Results for films with (010) faces: surface energy, ionisation energy and minimum direct gap

For 8 films with (010) faces, the surface energy, ionisation energy and minimum direct gap were calculated with PBEsol using GPAW 26.7.0, and the results are given below.

| crystal | crystal structure | film | surface energy (J/m²) | ionisation energy (eV) | minimum direct gap (eV) |
|---|---|---|---|---|---|
| BiSI(010) | Pnma | 4.2 Å | 0.2 | 6.45 | 2.3 |
| SiGeN2O(010) | Cm | 6.0 Å | 1.9 | 6.40 | 1.9 |
| ZrTiS4(010) | P2_1/m | 3.7 Å | 0.4 | 6.35 | 1.4 |
| ZnBe2CdTe3Se(010) | Cm | 8.2 Å | 0.4 | 5.54 | 2.2 |
| BaAg2SnSe4(010) | I222 | 11.1 Å | 0.2 | 5.09 | 0.9 |
| Bi2Sb2Te3Se3(010) | C2/m | 6.3 Å | 0.5 | 4.82 | 0.2 |
| AlGa3Sb4(010) | Cm | 8.7 Å | 0.6 | 4.65 | 1.0 |
| ZnSb(010) | Pbca | 7.7 Å | 0.4 | 4.49 | 0.9 |

At the upper end of the range of minimum direct gap lies BiSI(010) with 2.3 eV. At the lower end lies Bi2Sb2Te3Se3(010) with 0.2 eV. Crystals with a higher ionisation energy tend to have a larger minimum direct gap as well. One deviation is found for BaAg2SnSe4(010) and AlGa3Sb4(010). The ionisation energy is 5.09 eV for BaAg2SnSe4(010) and 4.65 eV for AlGa3Sb4(010), while the minimum direct gap is 0.9 eV and 1.0 eV, so the minimum direct gap of BaAg2SnSe4(010) is smaller despite its higher ionisation energy. Averaged over the 3 crystals that contain antimony, the minimum direct gap is 0.7 eV. For the other crystals the average is 1.7 eV.